Crystals that contain oxygen compared by band gaps

For 8 crystals that contain oxygen, the band gaps listed here come from calculations with mBJ, carried out in VASP. Before these calculations, the crystal structures had been relaxed with a different method, r2SCAN. Unlike the other columns, the mean atomic mass needs no calculation of this kind, since it comes straight from the formula.

| crystal | structure | mean atomic mass (u) | band gap (eV) |
|---|---|---|---|
| Sr2ScTaO6 | P4/mmm | 49.7 | 2.57 |
| MgZn4O5 | P3m1 | 36.6 | 2.76 |
| LaMgScO4 | I4mm | 38.9 | 3.89 |
| MgTiO3 | P4mm | 24.0 | 4.19 |
| Ba2NbInO6 | Fm-3m | 57.8 | 4.35 |
| LaLuSc2O6 | Pm | 50.0 | 4.51 |
| BaHf2PbO6 | I4mm | 79.8 | 4.71 |
| LaYO3 | C2/m | 55.2 | 4.75 |

In most cases, the crystals with the higher mean atomic mass are also the ones with the larger band gap. The trend does not always hold. Sr2ScTaO6 has a higher mean atomic mass than MgTiO3 (49.7 u against 24.0 u), yet its band gap is smaller: 2.57 eV compared with 4.19 eV.

At one end of the range stands LaYO3, whose band gap of 4.75 eV is the largest here. At the other end is Sr2ScTaO6, with 2.57 eV. With a mean atomic mass of 49.7 u for Sr2ScTaO6 and 50.0 u for LaLuSc2O6, the two crystals are nearly matched, but their band gap is not, at 2.57 eV and 4.51 eV.